Here we have calculated the band gaps for 17 crystals that contain oxygen, using SCAN as the method and VASP as the program, and collected the results in a table. The structures used here were not relaxed with the same method but had been relaxed beforehand with HSE06. We should keep in mind that the mean atomic mass is fixed by the formula and is therefore not a calculated result.

| crystal | structure | band gap (eV) | mean atomic mass (u) |
|---|---|---|---|
| MgSc2O4 | R3m | 3.369 | 25.5 |
| LaYSi2O7 | C2/c | 5.159 | 36.0 |
| Zr2HfTiS6O2 | C2 | 1.060 | 52.8 |
| Ba2TaBiO6 | C2/m | 2.764 | 76.1 |
| K3SbO4 | P-43n | 3.198 | 37.9 |
| LaYSi2O7 | C2/m | 5.218 | 36.0 |
| MgGeO3 | Cmcm | 3.611 | 29.0 |
| ZrNiO3 | R-3 | 2.827 | 39.6 |
| Zr2TiSiO8 | Cmm2 | 2.688 | 32.2 |
| La2AlInO6 | R-3 | 4.934 | 51.6 |
| Na2InH4ClO4 | P4/nmm | 3.995 | 22.0 |
| TaNb3Ga4O16 | C2 | 3.683 | 41.4 |
| Mg2GeSnO6 | C2/m | 3.132 | 33.6 |
| ScAlGa2O6 | C2/m | 2.408 | 30.7 |
| Zr2HfTiS4O4 | C2 | 0.867 | 50.1 |
| Ba2LaTaO6 | C2/m | 4.090 | 69.1 |
| Nb2MoO8 | Cmm2 | 1.735 | 37.3 |

The mean atomic mass and the band gap do not seem to follow each other in any clear way for the crystals listed. The mean band gap is 4.850 eV for the 4 crystals that contain lanthanum and 2.718 eV for the crystals that remain.